This file covers 17 elemental crystals. Their density and volume per atom are results of calculations with PBE+D4 in VASP 6.6.1, not measured values.

```
crystal  structure  density (g/cm³)  volume per atom (Å³)
Co             hcp             9.29                  10.5
Ru             hcp            12.41                  13.5
Os             hcp            22.52                  14.0
Os             fcc            22.45                  14.1
Tc             fcc            11.36                  14.2
Re        P6_3/mmc            21.11                  14.7
Si        I4_1/amd             3.16                  14.8
Au             fcc            18.91                  17.3
Si         diamond             2.35                  19.9
Si            Cccm             2.29                  20.3
Sc             bcc             3.09                  24.1
Sn        I4_1/amd             7.25                  27.2
Sb            Pmmn             7.07                  28.6
Tm             bcc             8.36                  33.5
Sn         diamond             5.58                  35.4
Na             bcc             1.04                  36.6
Sr        I4_1/amd             2.75                  53.0
```

Within the table, the volume per atom is largest for Sr, at 53.0 Å³, and smallest for Co, at 10.5 Å³. In general, a larger volume per atom is accompanied by a lower density, with some exceptions.

Tm and Si (diamond) run against the tendency: with a volume per atom of 33.5 Å³ against 19.9 Å³, Tm has the larger volume per atom, whereas its density, 8.36 g/cm³ against 2.35 g/cm³, is higher. The mean atomic mass of Tm is 169 u, compared with 28 u for Si (diamond). This difference outweighs the larger volume per atom of Tm, which is why Tm is the denser crystal. A similar volume per atom does not imply a similar density: Os (hcp) (14.0 Å³, 22.52 g/cm³) and Tc (14.2 Å³, 11.36 g/cm³) are an example.